Table of maximum atomic spin moment and gap between filled and empty levels for point defects in crystals that contain sulfur

For 8 point defects in crystals that contain sulfur I ran rVV10 calculations in the unnamed plane-wave code to get the maximum atomic spin moment and gap between filled and empty levels. The values are in the table.

```
crystal   crystal structure                              defect  max. spin moment of an atom (μB)  gap between filled and empty levels (eV)
CoC2S2N2               C2/m        Co vacancy, cell of 27 atoms                               0.4                                     0.000
In2SeS               P6_3mc           N-doped, cell of 32 atoms                               0.4                                     0.000
ZrS2              CdI2 type          Ge-doped, cell of 27 atoms                               0.6                                     0.000
SnS2              CdI2 type          Ag-doped, cell of 27 atoms                               0.2                                     0.000
MoS2               P6_3/mmc  Mo-on-S antisite, cell of 24 atoms                               1.6                                     0.065
SiS2                   Ibam          Fe-doped, cell of 48 atoms                               2.9                                     0.266
S                    P3_221          Co-doped, cell of 27 atoms                               0.9                                     0.456
CrPS4                  C2/m  P-on-Cr antisite, cell of 36 atoms                               2.6                                     0.502
```

I see a tendency for the gap between filled and empty levels to be larger where the maximum atomic spin moment is larger. One exception is the Mo-on-S antisite in MoS2: its maximum atomic spin moment is larger than that of Co-doped S (1.6 μB against 0.9 μB), yet its gap between filled and empty levels is smaller (0.065 eV against 0.456 eV).